The table contains 11 crystals of the Cu3Au type together with their Fermi velocity and lattice parameter a, which were calculated with rSCAN in VASP.

\begin{tabular}{lrr}
\hline
crystal & mean Fermi velocity (×10⁵ m/s) & a (Å) \\
\hline
TiPd3 & 2.668 & 3.894 \\
Ni3Pt & 2.904 & 3.621 \\
TaCo3 & 2.920 & 3.599 \\
Fe3Pt & 3.056 & 3.738 \\
InPt3 & 4.180 & 4.018 \\
PtRu3 & 6.236 & 3.818 \\
Al3Pt & 6.868 & 3.897 \\
Cu3Au & 9.177 & 3.738 \\
AuSn3 & 9.504 & 4.607 \\
Mg3Sn & 9.823 & 4.453 \\
InAg3 & 13.028 & 4.185 \\
\hline
\end{tabular}

At the top end, the Fermi velocity of InAg3 was 13.028 ×10⁵ m/s. At the bottom end was TiPd3, with a Fermi velocity of 2.668 ×10⁵ m/s. When the crystals were compared, those with a larger lattice parameter a mostly also had a higher Fermi velocity. An exception to this was InPt3: its lattice parameter a (4.018 Å) was larger than that of Cu3Au (3.738 Å), but its Fermi velocity (4.180 ×10⁵ m/s) was lower than that of Cu3Au (9.177 ×10⁵ m/s). The 5 crystals that contain platinum had a mean Fermi velocity of 4.649 ×10⁵ m/s, while the mean for the remaining crystals was 7.853 ×10⁵ m/s. TiPd3 and Al3Pt had almost the same lattice parameter a (3.894 Å and 3.897 Å), but their Fermi velocity differed clearly, at 2.668 ×10⁵ m/s and 6.868 ×10⁵ m/s.